# Calculated densities of states near the Fermi level of crystals that contain scandium

The following table holds calculated values. It gives the densities of states near the Fermi level for 10 crystals that contain scandium. The calculations used LDA in FLEUR. Before these calculations, the structures were relaxed with another method. That method was r2SCAN. The mean atomic mass is fixed by the composition. It was not calculated.

```
crystal    structure  mean atomic mass (u)  DOS within 0.2 eV of the Fermi level (states/eV per atom)
ScWO4           Cmmm                  48.8                                                      0.363
ScInP2        P4/mmm                  55.4                                                      0.357
Sc3Al       P6_3/mmc                  40.5                                                      1.597
ScHfN2          R-3m                  62.9                                                      0.230
ScRhGe         P-62m                  73.5                                                      0.422
ScN        rock salt                  29.5                                                      0.029
ScGa3     Cu3Au type                  63.5                                                      0.415
LiScGe        P6_3mc                  41.5                                                      0.241
ScSb2S4I      P4/mmm                  68.0                                                      0.237
ScVN2           R-3m                  31.0                                                      0.468
```

The highest density of states near the Fermi level belongs to Sc3Al. The lowest density of states near the Fermi level belongs to ScN. The mean atomic mass does not follow the density of states near the Fermi level in any clear way here.